## Crystals of space group Fm-3m: calculated elastic constant C44, Debye temperature, shear modulus and density

We calculated the elastic constant C44, Debye temperature, shear modulus and density of 7 crystals of space group Fm-3m with PBE in Quantum ESPRESSO, and the table collects the results. A slight overestimate of volume is typical of PBE, so its densities come out slightly too low.

```
crystal    C44 (GPa)  elastic Debye temperature (K)  shear modulus (GPa)  density (g/cm³)
K2ReBr6          6.2                         116.54                  5.2             4.09
Cs2NaInF6       20.2                         241.84                 17.2             4.60
RbKCa2F6        18.7                         375.36                 25.9             2.92
RbKMg2F6        45.5                         479.41                 42.1             3.48
Ba2ZrPbO6       69.7                         426.04                 73.6             7.09
Ba2TiPbO6       78.0                         448.63                 78.4             7.13
Na2NbSbO6       78.6                         665.45                103.7             4.76
```

Comparing any two crystals, the one with the higher density usually has the higher elastic constant C44 too. K2ReBr6 and RbKCa2F6 go against this tendency: K2ReBr6 has the higher density (4.09 g/cm³ against 2.92 g/cm³), yet its elastic constant C44, 6.2 GPa, is lower than that of RbKCa2F6, 18.7 GPa.

A mean density of 6.33 g/cm³ holds for the 3 crystals that contain oxygen, against 3.77 g/cm³ for the rest. The highest density belongs to Ba2TiPbO6, at 7.13 g/cm³. The lowest belongs to RbKCa2F6, at 2.92 g/cm³.